Calculated formation energy and minimum direct gap for crystals of four elements

Listed here are 10 crystals of four elements together with their formation energy and minimum direct gap, each obtained from a revPBE calculation in VASP.

| crystal | structure | formation energy (eV/atom) | minimum direct gap (eV) |
|---|---|---|---|
| Sr2ZrHfO6 | Fm-3m | −3.16 | 3.50 |
| KYHf2O6 | Amm2 | −3.08 | 4.55 |
| KScHf2O6 | Amm2 | −2.98 | 3.59 |
| Sr3MgNb2O9 | P-3m1 | −2.79 | 2.99 |
| Sr3LiNbO6 | R-3c | −2.64 | 3.41 |
| Sr2ZrGeO6 | Fm-3m | −2.61 | 3.99 |
| Sr2HfPbO6 | Fm-3m | −2.34 | 2.13 |
| Sr3LiSbO6 | R-3c | −2.25 | 3.39 |
| YSc2InN4 | I4/mmm | −1.09 | 0.75 |
| Mg2PbSe2S | P-3m1 | −0.96 | 1.59 |

At −0.96 eV/atom, the formation energy of Mg2PbSe2S is the highest listed, whereas that of Sr2ZrHfO6, at −3.16 eV/atom, is the lowest. Sorting the table by formation energy shows the minimum direct gap changing in the opposite direction in most cases, if not in all. Compare Sr2ZrGeO6 with Sr2ZrHfO6. The former has the higher formation energy, −2.61 eV/atom against −3.16 eV/atom, but its minimum direct gap is larger, 3.99 eV against 3.50 eV. Not all of the crystals listed here are necessarily accessible in practice, since calculations of this kind do not settle that question, and some exist only on paper.